Listed here are the outward shift of the neighbours, maximum gap near the Fermi level and defect formation energy of 6 point defects in crystals that contain nitrogen. All values were obtained from PBEsol calculations run in GPAW.

```
crystal,crystal structure,defect,mean outward shift of neighbours (Å),max. gap near the Fermi level (eV),defect formation energy (eV)
SiGe5N8,I-4,"Si-on-Ge antisite (site 1 of 2), cell of 28 atoms",-0.10,2.14,-2.268
Ge3Sn3N8,R-3m,"Ge-on-Sn antisite, cell of 28 atoms",-0.09,0.48,-0.425
AlBN2,R3m,"B-on-Al antisite, cell of 28 atoms",-0.20,3.12,-0.201
Sc3Al2N5,C2/m,"N vacancy (site 1 of 3), cell of 29 atoms",0.07,0.37,3.590
HfSiGe4N8,C2/m,"Ge vacancy (6-fold site), cell of 27 atoms",0.37,1.23,4.377
Al5InN6,R3,"Al vacancy (site 1 of 3), cell of 23 atoms",0.30,1.93,9.191
```

Of all entries, the Al vacancy in Al5InN6 has the highest defect formation energy, at 9.191 eV, while the Si-on-Ge antisite in SiGe5N8 has the lowest defect formation energy, at -2.268 eV. Outward shift of the neighbours and defect formation energy follow each other loosely: the crystals with a larger outward shift of the neighbours are mostly those with a higher defect formation energy. Exceptions exist, such as the Si-on-Ge antisite in SiGe5N8 compared with the B-on-Al antisite in AlBN2. The outward shift of the neighbours of the Si-on-Ge antisite in SiGe5N8 (-0.10 Å) is larger than that of the B-on-Al antisite in AlBN2 (-0.20 Å), but its defect formation energy (-2.268 eV) is lower than -0.201 eV. Averaged over the 3 crystals that contain germanium, the defect formation energy comes to 0.561 eV, while the other crystals give a mean of 4.193 eV. The defect energies refer to neutral defects, with atoms exchanged with the pure elements.